# Elastic constant C12, band gap, formation energy and Poisson's ratio of crystals of space group R3

Below are 16 crystals of space group R3 with their elastic constant C12, band gap, formation energy and Poisson's ratio. Each value was calculated in the unnamed plane-wave code with PBE.

```
crystal,C12 (GPa),band gap (eV),formation energy (eV/atom),Poisson's ratio
AlGa5As6,39.03,0.390,-0.3629,0.2347
Al3GaSe6,54.63,0.420,-0.6826,0.3028
ZnCdGeSnO6,114.79,1.521,-1.4448,0.2952
HfCd2SnO6,134.23,1.839,-1.9244,0.3030
Sc2AlBiO6,134.73,2.593,-2.6932,0.3207
Li2TaAsO6,50.39,2.719,-2.0659,0.1998
Li2TaSbO6,46.71,3.007,-2.1601,0.2021
AlGa3O6,159.77,3.044,-2.0851,0.2954
ScAlGaBiO6,136.51,3.072,-2.2859,0.2884
NaLiTaNbO6,50.78,3.290,-2.5897,0.2717
Li2TaPO6,53.97,3.584,-2.2900,0.2036
Sc2AlInO6,150.18,3.624,-2.8299,0.3069
Mg2SiGeO6,134.30,4.417,-2.3858,0.2536
ScAl2GaO6,161.16,4.467,-2.7712,0.2880
Sc2AlGaO6,159.11,4.539,-2.9112,0.2960
ScAl3O6,160.62,5.135,-3.0713,0.2672
```

As a rule of thumb, a larger band gap comes with a lower formation energy in this table. Some crystals do not follow it. The trend does not hold for ScAlGaBiO6 and Sc2AlBiO6. Band gap: 3.072 eV for ScAlGaBiO6, 2.593 eV for Sc2AlBiO6. Formation energy: -2.2859 eV/atom for ScAlGaBiO6, -2.6932 eV/atom for Sc2AlBiO6. So ScAlGaBiO6 has the larger band gap, but its formation energy is higher. Going down the group for one element, the formation energy changes direction along the way: Li2TaPO6 -2.2900 eV/atom, Li2TaAsO6 -2.0659 eV/atom, Li2TaSbO6 -2.1601 eV/atom.

The calculations cannot tell whether each crystal can be made. Some of them are known only from calculations.